This table reports calculated volume per atom and density for 10 crystals of space group Immm. The calculations used r2SCAN in the unnamed plane-wave code.

<table>
<tr><th>crystal</th><th>volume per atom (Å³)</th><th>density (g/cm³)</th></tr>
<tr><td>Na3ClF2</td><td>15.593</td><td>2.528</td></tr>
<tr><td>CsFeS2</td><td>29.626</td><td>3.543</td></tr>
<tr><td>Si3GeO8</td><td>8.162</td><td>4.830</td></tr>
<tr><td>BaSrNi6O8</td><td>13.812</td><td>5.298</td></tr>
<tr><td>SnPb2TeSe2</td><td>30.421</td><td>7.448</td></tr>
<tr><td>HfSn3O8</td><td>12.235</td><td>7.494</td></tr>
<tr><td>Li2PtO2</td><td>10.442</td><td>7.664</td></tr>
<tr><td>VNi2</td><td>11.100</td><td>8.394</td></tr>
<tr><td>CuPb2O3</td><td>15.087</td><td>9.648</td></tr>
<tr><td>AuPd2</td><td>15.766</td><td>14.387</td></tr>
</table>

Sorting the crystals by density does not produce any clear ordering in volume per atom. Density is obtained as the ratio of mean atomic mass to volume per atom. Expressing the mass in u and the volume in Å³, a factor of 1.6605 yields g/cm³. SnPb2TeSe2 (7.448 g/cm³) and HfSn3O8 (7.494 g/cm³) are nearly matched in density. Their volume per atom, by contrast, is 30.421 Å³ and 12.235 Å³, respectively.